Crystals of space group Imm2: density, volume per atom and band gap

For 11 crystals of space group Imm2, density, volume per atom and band gap were computed at the WC level using GPAW and are summarized in the table.

```
crystal       density (g/cm³)  volume per atom (Å³)  band gap (eV)
Al4GaP5                 2.692                 20.51           1.46
Al3As2P                 3.281                 22.08           1.31
AlB2N3                  3.459                  7.25           2.91
SiGe                    3.689                 22.67           0.00
MgZnAl2Ga2O8            4.840                 10.07           3.40
GaIn2AsP2               4.927                 24.50           0.31
GaIn2Sb2P               5.419                 29.31           0.00
B3SbAs2                 5.638                 14.92           0.76
Ga3AsN2                 5.817                 14.85           0.00
K2TaNbO6                5.842                 12.73           1.98
TaNbP2                  8.936                 15.60           0.00
```

GaIn2Sb2P has the largest volume per atom in the table (29.31 Å³), and AlB2N3 has the smallest volume per atom (7.25 Å³). In most cases the volume per atom is smaller where the band gap is larger.

Compared with Ga3AsN2, Al3As2P has a larger band gap (1.31 eV against 0.00 eV), while its volume per atom is larger (22.08 Å³ against 14.85 Å³). The tendency is also broken by GaIn2AsP2 relative to TaNbP2: band gap of 0.31 eV against 0.00 eV, but volume per atom of 24.50 Å³ against 15.60 Å³, so the volume per atom of GaIn2AsP2 is larger despite its larger band gap. The 5 crystals that contain phosphorus have a mean volume per atom of 22.40 Å³, against 13.75 Å³ for the remainder. Such calculations give no indication of whether every crystal here can be made. Some are hypothetical.